Each row of the table is one of 7 crystals of two elements. The columns give the elastic constant C11, mean nearest-neighbour distance and longitudinal speed of sound. All entries were obtained with PBE+D3(BJ) in VASP.

```
crystal,C11 (GPa),mean nearest-neighbour distance (Å),longitudinal speed of sound (km/s)
GaN (zinc blende),260,1.96,7.26
MgS (zinc blende),73,2.43,6.36
SrO (rock salt),180,2.58,5.80
ZnO (zinc blende),159,1.99,5.78
CdS (wurtzite),81,2.54,4.11
CdSe (P3_221),40,2.64,2.62
AsI3 (P-31m),37,2.87,2.08
```

The table shows a tendency. A higher elastic constant C11 usually comes with a higher longitudinal speed of sound. ZnO and MgS go against this tendency. ZnO has the higher elastic constant C11, 159 GPa against 73 GPa. Yet its longitudinal speed of sound is lower, 5.78 km/s against 6.36 km/s. GaN has the highest elastic constant C11 of the table, 260 GPa. AsI3 has the lowest, 37 GPa.